### Calculated gap between filled and empty levels, defect formation energy and maximum shift of a host atom of point defects in crystals that contain cadmium

For each of 8 point defects in crystals that contain cadmium, the gap between filled and empty levels, defect formation energy and maximum shift of a host atom given in the table were obtained from r2SCAN+rVV10 calculations carried out with the unnamed plane-wave code.

```
crystal,crystal structure,defect,gap between filled and empty levels (eV),defect formation energy (eV),max. shift of a host atom (Å)
ZnCdSeS,Pmm2,"Se-on-S antisite, +0.75% biaxial strain in the (100) plane, cell of 32 atoms",1.396,0.289,0.094
Cd2SeS,P-4m2,"Se-on-Cd antisite, cell of 32 atoms",1.045,3.186,0.155
MgZn3Cd2O6,Cm,"Cd-on-Zn antisite (site 1 of 3), cell of 36 atoms",0.825,1.123,0.202
Cd4PbS5,C2/m,"S vacancy (next to 4 Cd and 2 Pb), cell of 29 atoms",0.407,3.057,0.326
Mg2ZnCdO4,P4/mmm,"F interstitial, cell of 33 atoms",0.000,-0.244,1.236
CdPbPF,P4/nmm,"Pb vacancy, cell of 31 atoms",0.000,1.994,0.190
ZnCdTeSe,Cm,"Cd-on-Te antisite (site 2 of 3), cell of 24 atoms",0.000,3.009,0.802
CdCu2SnS4,I-42m,"Cd-on-S antisite, cell of 32 atoms",0.000,2.735,0.621
```

The mean gap between filled and empty levels is 0.814 eV for the 3 entries that contain selenium and 0.246 eV for all other entries. On the whole, a larger gap between filled and empty levels is accompanied by a smaller maximum shift of a host atom. One departure from the trend concerns the S vacancy in Cd4PbS5 and the Pb vacancy in CdPbPF. With 0.407 eV against 0.000 eV, the S vacancy in Cd4PbS5 has the larger gap between filled and empty levels, but its maximum shift of a host atom (0.326 Å) is larger than that of the Pb vacancy in CdPbPF (0.190 Å). All defects are taken as neutral. Their energies are given for atoms exchanged with the pure elements.